**Table of minimum direct gap, ionisation energy and electron affinity for films that contain selenium**

I calculated the minimum direct gap, ionisation energy and electron affinity of 14 films that contain selenium with HSE06@PBE in GPAW 26.7.0, and the table below lists the results. Geometries: relaxed earlier with PBEsol, then kept fixed for these calculations.

| crystal | crystal structure | film | minimum direct gap (eV) | ionisation energy (eV) | electron affinity (eV) |
|---|---|---|---|---|---|
| Pt3SeS2(101) | – | 9 Å, Se at the surface | 1.0 | 5.786 | 4.848 |
| CdSe(10-10) | wurtzite | 18.6 Å | 1.7 | 6.204 | 4.460 |
| Cd2TeSe(11-20) | P3m1 | 11.1 Å | 2.0 | 5.879 | 3.906 |
| GeSn2Te2Se(11-20) | P3m1 | 8.5 Å | 1.0 | 4.729 | 3.844 |
| Mg3Te2Se(110) | – | 12 Å, Se at the surface | 1.4 | 5.013 | 3.696 |
| Zn4Se3S(10-10) | – | 14 Å, S at the surface | 2.8 | 6.455 | 3.686 |
| SnPbTeSe(11-20) | R3m | 8.7 Å | 1.2 | 4.804 | 3.634 |
| ZnSe(110) | zinc blende | 11.9 Å | 2.7 | 6.344 | 3.602 |
| Zn5Te2Se3(100) | Imm2 | 6.2 Å | 2.7 | 6.065 | 3.445 |
| Zn2CdSeS2(100) | Imm2 | 3.9 Å | 3.3 | 6.503 | 3.163 |
| InTlSe2(101) | I4/mcm | 5.2 Å | 2.2 | 5.126 | 3.017 |
| MgSe(10-10) | wurtzite | 3.7 Å | 4.1 | 6.843 | 2.783 |
| CsRbSe(100) | P4/nmm | 8.6 Å | 2.3 | 3.852 | 1.605 |
| RbBSe3(010) | P2_1/c | 6.1 Å | 2.9 | 4.387 | 1.579 |

I see a tendency for the minimum direct gap to be smaller where the electron affinity is larger. One exception is Zn4Se3S(10-10): its electron affinity is larger than that of InTlSe2(101) (3.686 eV against 3.017 eV), yet its minimum direct gap is larger (2.8 eV against 2.2 eV). Pt3SeS2(101) has the largest electron affinity in the table (4.848 eV), and RbBSe3(010) has the smallest electron affinity (1.579 eV). Zn4Se3S(10-10) and SnPbTeSe(11-20) have nearly the same electron affinity (3.686 eV and 3.634 eV), but clearly different minimum direct gaps (2.8 eV and 1.2 eV).